## Values of band gap, formation energy and volume per atom in a set of crystals that contain calcium

Below are r2SCAN values of band gap, formation energy and volume per atom for 14 crystals that contain calcium, all calculated with VASP.

| crystal | structure | band gap (eV) | formation energy (eV/atom) | volume per atom (Å³) |
|---|---|---|---|---|
| Ba3Ca | Cu3Au type | 0.00 | 0.045 | 60.7 |
| CaTe4S | Cmcm | 0.00 | −0.416 | 36.9 |
| Ca4AlBi | P4mm | 0.00 | −0.482 | 33.2 |
| Ca2Ge | Pnma | 0.60 | −0.718 | 27.9 |
| CaSi2 | fluorite | 0.00 | 0.551 | 24.2 |
| BaCaPd4As4 | I4/mmm | 0.00 | −0.792 | 20.7 |
| CaAg3 | Cu3Au type | 0.00 | −0.107 | 20.6 |
| CaPbF6 | Fm-3m | 4.41 | −2.906 | 20.2 |
| SrCaPt10 | P6/mmm | 0.00 | −0.589 | 18.4 |
| CaNi2As2 | I4/mmm | 0.00 | −0.743 | 16.4 |
| CaFeAsF | P4/nmm | 0.00 | −1.873 | 15.5 |
| Ca4Nb2O9 | P-3m1 | 3.53 | −3.128 | 14.1 |
| Sr2CaWO6 | I4/m | 3.47 | −3.065 | 13.9 |
| BaCaHf2O6 | P4/mmm | 4.23 | −3.672 | 13.9 |

In most cases, the larger the volume per atom, the higher the formation energy. CaTe4S runs against this trend: its volume per atom is larger than that of CaSi2 (36.9 Å³ against 24.2 Å³), yet its formation energy is lower (−0.416 eV/atom against 0.551 eV/atom). For the 3 crystals that contain oxygen, the mean volume per atom comes to 14.0 Å³. The other crystals average 26.8 Å³.

These results do not establish that every crystal listed can be made. Some exist only as computed structures.